Calculations with PBEsol in SIESTA supplied the work function and density of states near the Fermi level shown below for 12 films with (100) faces. Structural relaxation had been carried out earlier with PBE.

| crystal | crystal structure | film | work function (eV) | DOS within 0.2 eV of the Fermi level (states/eV per atom) |
|---|---|---|---|---|
| TaRuN(100) | P4/nmm | 6.0 Å | 3.9 | 0.773 |
| TaW(100) | Cmmm | 6.5 Å | 3.4 | 1.573 |
| PdSe2(100) | Pbca | 15.8 Å | 5.1 | 0.572 |
| NbMo5(100) | P2/m | 8.3 Å | 3.6 | 0.852 |
| LuNi2B2C(100) | I4/mmm | 5.2 Å | 4.0 | 0.565 |
| ZrSi(100) | Pnma | 3.5 Å | 2.6 | 0.805 |
| Pd2SiGe(100) | Pmma | 9.8 Å | 4.7 | 0.239 |
| TiTaN(100) | Cmmm | 7.0 Å | 3.0 | 0.874 |
| MnFeNi2(100) | I-4m2 | 3.6 Å | 3.7 | 1.056 |
| Al3Ga(100) | P2_1/m | 6.6 Å | 4.1 | 0.413 |
| AlIn6(100) | – | 12 Å, In at the surface | 3.8 | 0.493 |
| NiPtSi2(100) | Pmn2_1 | 7.0 Å | 4.7 | 0.433 |

The work function and the density of states near the Fermi level broadly move in opposite directions: where the former is larger, the latter is usually lower. The tendency does not hold for PdSe2(100) and Al3Ga(100). With a work function of 5.1 eV, PdSe2(100) exceeds Al3Ga(100) (4.1 eV), while its density of states near the Fermi level of 0.572 states/eV per atom is higher than the 0.413 states/eV per atom of Al3Ga(100).